Single layers, calculated mean nearest-neighbour distance and energy above the bulk

Values of mean nearest-neighbour distance and energy above the bulk are given for 13 single layers. All were obtained from SevenNet-0+D3(BJ) calculations performed with SevenNet 0.13.0.

| crystal | mean nearest-neighbour distance (Å) | energy above the bulk (J/m²) |
|---|---|---|
| V2O5 | 1.7193 | 0.42 |
| Ti2BrN2F | 2.1016 | 0.35 |
| GaS | 2.3466 | 0.29 |
| Ga2In2SeS3 | 2.4084 | 0.29 |
| PtSnS4 | 2.4269 | 0.50 |
| GaSe | 2.4615 | 0.31 |
| NbInP2Br2 | 2.5400 | 0.27 |
| GaTe | 2.5517 | 0.31 |
| Bi2BrClO2 | 2.5946 | 0.37 |
| In2SeS | 2.6021 | 0.28 |
| SnSeS | 2.6401 | 0.32 |
| Bi3SbTe4Se2 | 2.9755 | 0.47 |
| Bi2Te3 | 3.0898 | 0.42 |

- The energy above the bulk is highest for PtSnS4, at 0.50 J/m², and lowest for NbInP2Br2, at 0.27 J/m².
- In this table the energy above the bulk and the mean nearest-neighbour distance show no clear relation.
- The 3 crystals in the table that contain indium differ in mean energy above the bulk from the others: 0.28 J/m² compared with 0.38 J/m².